The table below lists the bulk modulus and volume per atom of 10 crystals of space group Pm-3m, as calculated with r2SCAN in the unnamed code.

\begin{tabular}{lrr}
\hline
crystal & bulk modulus (GPa) & volume per atom (Å³) \\
\hline
ZrHf3N4 & 278 & 11.703 \\
CaSn3S4 & 59 & 24.219 \\
SbO & 116 & 16.578 \\
Ta3NbC4 & 333 & 11.146 \\
Ti3SnC & 159 & 15.135 \\
Hf4CN3 & 275 & 11.802 \\
Ti4Fe8SnC3 & 242 & 10.638 \\
Sc3InC & 104 & 18.749 \\
Te & 54 & 32.480 \\
K4ICl3 & 16 & 35.197 \\
\hline
\end{tabular}

The volume per atom and the bulk modulus tend to move in opposite directions: where the volume per atom is larger, the bulk modulus is mostly lower. Consider, as a counterexample, ZrHf3N4 and Ti4Fe8SnC3. The volume per atom is 11.703 Å³ for ZrHf3N4 and 10.638 Å³ for Ti4Fe8SnC3, whereas the bulk modulus is 278 GPa and 242 GPa, so the bulk modulus of ZrHf3N4 is higher despite its larger volume per atom. The volume per atom ranges from 10.638 Å³ for Ti4Fe8SnC3 to 35.197 Å³ for K4ICl3. Grouping the table, we obtain a mean volume per atom of 13.494 Å³ for the 5 crystals that contain carbon and of 24.035 Å³ for all others.